I ran LDA calculations in VASP on 11 crystals of space group I-4m2 that contain antimony to get their density, volume per atom and density of states near the Fermi level. The table gives the results. The column with mean atomic mass is taken from the formula, not from any calculation.

```json
[
  {"crystal": "GaGeSbTe4", "density (g/cm³)": 6.6, "volume per atom (Å³)": 27.94, "DOS within 0.2 eV of the Fermi level (states/eV per atom)": 0.486, "mean atomic mass (u)": 110.64},
  {"crystal": "InSb", "density (g/cm³)": 7.5, "volume per atom (Å³)": 26.07, "DOS within 0.2 eV of the Fermi level (states/eV per atom)": 0.395, "mean atomic mass (u)": 118.29},
  {"crystal": "InGeSbTe4", "density (g/cm³)": 6.6, "volume per atom (Å³)": 29.49, "DOS within 0.2 eV of the Fermi level (states/eV per atom)": 0.392, "mean atomic mass (u)": 117.09},
  {"crystal": "AlSb", "density (g/cm³)": 5.5, "volume per atom (Å³)": 22.44, "DOS within 0.2 eV of the Fermi level (states/eV per atom)": 0.380, "mean atomic mass (u)": 74.37},
  {"crystal": "GaSb", "density (g/cm³)": 7.1, "volume per atom (Å³)": 22.33, "DOS within 0.2 eV of the Fermi level (states/eV per atom)": 0.375, "mean atomic mass (u)": 95.74},
  {"crystal": "InB2Sb2As", "density (g/cm³)": 6.0, "volume per atom (Å³)": 21.05, "DOS within 0.2 eV of the Fermi level (states/eV per atom)": 0.365, "mean atomic mass (u)": 75.81},
  {"crystal": "GaGeSbSe4", "density (g/cm³)": 6.0, "volume per atom (Å³)": 22.79, "DOS within 0.2 eV of the Fermi level (states/eV per atom)": 0.312, "mean atomic mass (u)": 82.86},
  {"crystal": "GaSb2As3", "density (g/cm³)": 5.5, "volume per atom (Å³)": 27.24, "DOS within 0.2 eV of the Fermi level (states/eV per atom)": 0.291, "mean atomic mass (u)": 89.67},
  {"crystal": "InGeSbSe4", "density (g/cm³)": 6.1, "volume per atom (Å³)": 24.17, "DOS within 0.2 eV of the Fermi level (states/eV per atom)": 0.217, "mean atomic mass (u)": 89.30},
  {"crystal": "GaGeSbS4", "density (g/cm³)": 4.7, "volume per atom (Å³)": 19.90, "DOS within 0.2 eV of the Fermi level (states/eV per atom)": 0.201, "mean atomic mass (u)": 56.05},
  {"crystal": "In2BSb3", "density (g/cm³)": 6.1, "volume per atom (Å³)": 27.71, "DOS within 0.2 eV of the Fermi level (states/eV per atom)": 0.126, "mean atomic mass (u)": 100.95}
]
```

Of all entries, InGeSbTe4 comes out with the largest volume per atom (29.49 Å³), while GaGeSbS4 has the smallest (19.90 Å³). I see the mean atomic mass and the volume per atom rising together in most cases: a crystal with a higher mean atomic mass usually has a larger volume per atom. Compare InSb with GaGeSbTe4: the first has the higher mean atomic mass (118.29 u against 110.64 u) and still the smaller volume per atom (26.07 Å³ against 27.94 Å³).

With LDA, volumes usually come out slightly smaller than measured, which makes the densities slightly too high.